Band gap, mean nearest-neighbour distance and density for a set of crystals of space group R-3m

GPAW calculations with PBEsol+D3 gave the band gap, mean nearest-neighbour distance and density of the 11 crystals of space group R-3m in the table. The mean atomic mass is taken from the formula, not computed.

| crystal | band gap (eV) | mean nearest-neighbour distance (Å) | density (g/cm³) | mean atomic mass (u) |
|---|---|---|---|---|
| Al3GaH12 | 1.9 | 1.7229 | 1.46 | 10.2 |
| NaClF2 | 2.8 | 1.9625 | 2.64 | 24.1 |
| GaIn3H12 | 0.3 | 1.8438 | 2.89 | 26.6 |
| KClF2 | 3.3 | 2.0800 | 2.72 | 28.1 |
| RbClF2 | 3.5 | 2.1083 | 3.49 | 39.7 |
| ZnGeN2 | 0.8 | 2.0673 | 7.38 | 41.5 |
| GaS | 1.4 | 2.3400 | 4.02 | 50.9 |
| Bi2S3 | 0.3 | 2.7607 | 6.97 | 102.8 |
| Sb | 0.0 | 2.9127 | 6.96 | 121.8 |
| Sb2Te3 | 0.0 | 3.0129 | 6.83 | 125.3 |
| Bi2Se3 | 0.0 | 2.8840 | 8.03 | 131.0 |

On the whole, the mean nearest-neighbour distance is larger for crystals whose mean atomic mass is higher. An exception: GaIn3H12 has a higher mean atomic mass than NaClF2 (26.6 u against 24.1 u), yet its mean nearest-neighbour distance is smaller (1.8438 Å against 1.9625 Å).